Below are 6 crystals of the CdI2 type that contain chlorine. We calculated their lattice parameter c, band gap and mean nearest-neighbour distance with rVV10, using VASP 6.6.1.

| crystal | c (Å) | band gap (eV) | mean nearest-neighbour distance (Å) |
|---|---|---|---|
| GeCl2 | 5.7826 | 2.304 | 2.7192 |
| SnCl2 | 5.6114 | 1.883 | 2.8980 |
| MnCl2 | 5.7294 | 1.534 | 2.5547 |
| VCl2 | 5.5818 | 1.215 | 2.5051 |
| CoCl2 | 5.6321 | 0.476 | 2.4533 |
| TiCl2 | 6.2082 | 0.000 | 2.4966 |

GeCl2 has the largest band gap in the table, with 2.304 eV. TiCl2 has the smallest band gap, with 0.000 eV. Crystals with a larger mean nearest-neighbour distance tend to have a larger band gap as well. Compare SnCl2 (mean nearest-neighbour distance 2.8980 Å, band gap 1.883 eV) with GeCl2 (mean nearest-neighbour distance 2.7192 Å, band gap 2.304 eV). SnCl2 has the larger mean nearest-neighbour distance, yet the smaller band gap. The mean nearest-neighbour distance of VCl2 is 2.5051 Å. That of TiCl2 is 2.4966 Å, almost the same. Still, their band gap values differ clearly: 1.215 eV and 0.000 eV.